Computed density of states near the Fermi level and distance to the site's neighbours for phosphorus-doped crystals

For 17 phosphorus-doped crystals, the density of states near the Fermi level and distance to the site's neighbours were calculated with r2SCAN in VASP. The values are collected in the following table.

| crystal | crystal structure | defect | DOS within 0.4 eV of the Fermi level (states/eV per atom) | mean distance to neighbours (Å) |
|---|---|---|---|---|
| ZrTiCN | R3m | P-doped, cell of 28 atoms | 0.3 | 2.43 |
| Zr3CN2 | P-6m2 | P-doped, cell of 36 atoms | 0.3 | 2.47 |
| BaPtSb | P-6m2 | P-doped, cell of 24 atoms | 0.6 | 2.34 |
| LuOs3B2 | P6/mmm | P-doped, cell of 36 atoms | 0.5 | 2.30 |
| Ta2NbC3 | P-3m1 | P-doped, cell of 24 atoms | 0.3 | 2.43 |
| Rh3Pb2S2 | R-3m | P-doped, cell of 28 atoms | 0.4 | 2.28 |
| BaZn2As2 | I4/mmm | P-doped, cell of 25 atoms | 0.0 | 2.47 |
| Zr2HfCN2 | P-3m1 | P-doped, cell of 24 atoms | 0.3 | 2.45 |
| HfNbC2 | P-6m2 | P-doped, cell of 36 atoms | 0.3 | 2.48 |
| TaN | NiAs type | P-doped, cell of 36 atoms | 0.2 | 2.34 |
| AuSb2 | Pa-3 | P-doped, cell of 24 atoms | 0.4 | 2.60 |
| Nb2SnC | P6_3/mmc | P-doped, cell of 32 atoms | 0.5 | 2.37 |
| Sc2C | CdI2 type | P-doped, cell of 27 atoms | 0.8 | 2.50 |
| TiNb3Al2C2 | P3m1 | P-doped, cell of 32 atoms | 0.4 | 2.32 |
| Ge | diamond | P-doped, cell of 32 atoms | 0.2 | 2.43 |
| Si2GeC | R3m | P-doped, cell of 28 atoms | 0.2 | 2.28 |
| Nb2AsC | P6_3/mmc | P-doped, cell of 32 atoms | 0.3 | 2.62 |

Here the distance to the site's neighbours varies without clear regard to the density of states near the Fermi level.